This entry collects 13 point defects in crystals that contain silicon. For each one, the outward shift of the neighbours, defect formation energy and gap between filled and empty levels were calculated with r2SCAN, and the runs were done in VASP.

| crystal | crystal structure | defect | mean outward shift of neighbours (Å) | defect formation energy (eV) | gap between filled and empty levels (eV) |
|---|---|---|---|---|---|
| Si6Ge | R3m | Si-on-Ge antisite (site 2 of 2), cell of 42 atoms | -0.034 | -0.004 | 0.732 |
| SiGe3O8 | Immm | O vacancy (site 3 of 3), cell of 35 atoms | -0.081 | 5.067 | 2.225 |
| Cd4SiGeO8 | P2/m | O vacancy (next to 1 Si), cell of 27 atoms | 0.227 | 4.311 | 0.191 |
| ZrSiS | P4/nmm | S-on-Si antisite, cell of 24 atoms | 0.027 | 0.340 | 0.000 |
| HfSiC2 | P3m1 | Si-on-Hf antisite (site 2 of 3), cell of 36 atoms | -0.199 | 0.703 | 1.158 |
| LaAlSi | I4_1md | Si-on-Al antisite, cell of 30 atoms | -0.026 | 0.347 | 0.000 |
| Si7Ge3 | C2 | Ge-on-Si antisite (site 3 of 4), cell of 30 atoms | 0.038 | 0.021 | 0.767 |
| Ru4SiGe3 | R3 | Ru-on-Si antisite, cell of 32 atoms | 0.064 | 2.861 | 0.000 |
| SrCaSi | Pnma | Ca-on-Sr antisite, cell of 24 atoms | -0.024 | 0.081 | 0.713 |
| Ge2SiN4 | P2_1/m | Si-on-Ge antisite (site 1 of 2), cell of 28 atoms | -0.078 | -2.547 | 3.454 |
| Si8GeSn3 | P31m | Ge-on-Si antisite (next to 1 Ge, 2 Si and 1 Sn), cell of 36 atoms | 0.037 | -0.134 | 0.000 |
| Mg4SiGeO8 | P3m1 | O vacancy (site 1 of 4), cell of 27 atoms | -0.216 | 4.429 | 3.917 |
| SiGe3C4 | Cm | C vacancy (site 4 of 4), cell of 31 atoms | 0.009 | 3.046 | 0.197 |

- Crystals with a larger gap between filled and empty levels tend to have a smaller outward shift of the neighbours, though the trend has exceptions.
- The trend does not hold for the Ge-on-Si antisite in Si7Ge3 compared with the Si-on-Al antisite in LaAlSi. Although the Ge-on-Si antisite in Si7Ge3 has the larger gap between filled and empty levels, 0.767 eV against 0.000 eV, its outward shift of the neighbours of 0.038 Å is larger than the -0.026 Å of the Si-on-Al antisite in LaAlSi.
- Likewise, the O vacancy in Cd4SiGeO8 has a larger gap between filled and empty levels than the S-on-Si antisite in ZrSiS (0.191 eV and 0.000 eV), while its outward shift of the neighbours of 0.227 Å is larger than the 0.027 Å found for the S-on-Si antisite in ZrSiS.

Defect energies are given for neutral defects, with atoms exchanged with the pure elements.